## Computed density, effective hole mass and band gap for crystals that contain oxygen

This table gives calculated values, not measured ones: the density, effective hole mass and band gap of 10 crystals that contain oxygen, obtained with WC in GPAW 26.7.0.

| crystal | density (g/cm³) | hole mass (mₑ) | band gap (eV) |
|---|---|---|---|
| CO2 (P4_12_12) | 3.23 | 1.41 | 6.595 |
| ScGaO3 (P6_3/mmc) | 4.83 | 1.07 | 2.623 |
| Cu2O (Pn-3m) | 6.20 | 0.36 | 0.543 |
| GeO2 (P4_12_12) | 3.85 | 2.74 | 3.231 |
| SiGeO4 (P6_3) | 2.72 | 2.14 | 4.187 |
| ZrSiO4 (Cmmm) | 4.93 | 1.70 | 1.461 |
| ScGa2InO6 (P-3m1) | 5.72 | 2.18 | 1.957 |
| ScAlO3 (R3c) | 4.06 | 1.07 | 4.742 |
| Ba2TiPbO6 (Fm-3m) | 7.41 | 1.13 | 1.629 |
| GaInO3 (P6_3/mmc) | 6.57 | 1.53 | 1.368 |

Where the density is higher, the band gap is mostly smaller. Ba2TiPbO6 departs from this tendency: its density is higher than that of Cu2O (7.41 g/cm³ against 6.20 g/cm³), yet its band gap is larger (1.629 eV against 0.543 eV). The largest band gap belongs to CO2 (6.595 eV), the smallest to Cu2O (0.543 eV).